Computed formation energy and mean nearest-neighbour distance across crystals that contain vanadium

Below are 15 crystals that contain vanadium with their formation energy and mean nearest-neighbour distance. All values were calculated with PBEsol using VASP.

| crystal | structure | formation energy (eV/atom) | mean nearest-neighbour distance (Å) |
|---|---|---|---|
| V6AlGe | Pm-3 | −0.258 | 2.4226 |
| NbVNi4 | Pmmn | −0.254 | 2.5036 |
| NbV3N5 | Cm | −1.148 | 1.9732 |
| NbV3O8 | C2/m | −2.538 | 1.9371 |
| Ta5V3N8 | Amm2 | −1.270 | 2.1288 |
| MgV2O6 | Amm2 | −2.470 | 1.7551 |
| V2Ir9W | R3m | −0.458 | 2.6565 |
| Sc4VN5 | R-3m | −1.910 | 2.1779 |
| Ti3V5Cr16 | P-43m | −0.021 | 2.4874 |
| VB2 | P6/mmm | −0.797 | 1.9081 |
| Cs4VGaCl12 | R-3m | −1.563 | 2.5620 |
| V4GaO8 | F-43m | −2.301 | 1.8844 |
| ZrTiVN3 | P3m1 | −1.646 | 2.1185 |
| NbVMn2O6 | R3 | −2.039 | 1.9880 |
| VW2Si3Ge3 | I4mm | −0.265 | 2.5920 |

The formation energy of Ti3V5Cr16 is the highest in the table, at −0.021 eV/atom, and that of NbV3O8 the lowest, at −2.538 eV/atom. On the whole, the formation energy rises with the mean nearest-neighbour distance. For Sc4VN5 and VB2 the order is different: Sc4VN5 has the larger mean nearest-neighbour distance (2.1779 Å versus 1.9081 Å), while its formation energy (−1.910 eV/atom) is lower than that of VB2 (−0.797 eV/atom). NbV3O8 (1.9371 Å) and VB2 (1.9081 Å) differ little in mean nearest-neighbour distance. Their formation energy, however, is −2.538 eV/atom and −0.797 eV/atom respectively.